For this exercise, the volume per atom, density of states near the Fermi level, minimum optical phonon frequency and maximum zone-centre phonon frequency without LO shift of 12 crystals that contain zirconium were calculated with HSE06, using the unnamed code, and collected in the table below.

<table>
<tr><th>crystal</th><th>volume per atom (Å³)</th><th>DOS within 0.2 eV of the Fermi level (states/eV per atom)</th><th>min. optical phonon at Γ (cm⁻¹)</th><th>max. phonon at Γ, no LO shift (cm⁻¹)</th></tr>
<tr><td>ZrV3C4 (Pm-3m)</td><td>9.8</td><td>0.40</td><td>188.42</td><td>831</td></tr>
<tr><td>Ba2ZrTaO6 (Fm-3m)</td><td>14.2</td><td>0.17</td><td>108.47</td><td>766</td></tr>
<tr><td>Zr2VC3 (P-3m1)</td><td>11.4</td><td>0.29</td><td>132.41</td><td>674</td></tr>
<tr><td>Zr3C2N (I4/mmm)</td><td>12.6</td><td>0.17</td><td>190.01</td><td>617</td></tr>
<tr><td>Zr3C2 (P-3m1)</td><td>15.5</td><td>0.43</td><td>121.15</td><td>579</td></tr>
<tr><td>ZrNbN2 (P4/mmm)</td><td>11.2</td><td>0.37</td><td>138.23</td><td>537</td></tr>
<tr><td>MgZr3 (I4/mmm)</td><td>22.5</td><td>0.58</td><td>74.01</td><td>264</td></tr>
<tr><td>ZrSe (WC type)</td><td>19.7</td><td>0.07</td><td>238.38</td><td>245</td></tr>
<tr><td>Zr3Sn (I4/mmm)</td><td>22.5</td><td>0.65</td><td>124.36</td><td>209</td></tr>
<tr><td>ZrCu2 (Cmcm)</td><td>15.9</td><td>0.72</td><td>66.85</td><td>208</td></tr>
<tr><td>Zr2Ni (I4/mcm)</td><td>18.3</td><td>0.63</td><td>122.82</td><td>205</td></tr>
<tr><td>Zr3Ag (I4/mmm)</td><td>21.4</td><td>0.97</td><td>67.05</td><td>190</td></tr>
</table>

With a maximum zone-centre phonon frequency without LO shift of 209 cm⁻¹, Zr3Sn was close to ZrCu2 at 208 cm⁻¹. Their volumes per atom, however, were clearly apart, at 22.5 Å³ and 15.9 Å³. Crystals with a higher maximum zone-centre phonon frequency without LO shift mostly had a smaller volume per atom, though the tendency was not strict. This did not hold for MgZr3 and Zr2Ni. Although the maximum zone-centre phonon frequency without LO shift was higher for MgZr3 (264 cm⁻¹) than for Zr2Ni (205 cm⁻¹), the volume per atom of MgZr3 (22.5 Å³) was larger than that of Zr2Ni (18.3 Å³). Another departure appeared when Ba2ZrTaO6 was compared with ZrNbN2. Although Ba2ZrTaO6 had a higher maximum zone-centre phonon frequency without LO shift (766 cm⁻¹ versus 537 cm⁻¹), the volume per atom we obtained for it, 14.2 Å³, was larger than that of ZrNbN2, which was 11.2 Å³. For the 4 entries that contain carbon, the mean volume per atom came to 12.3 Å³, whereas the other entries gave 18.2 Å³.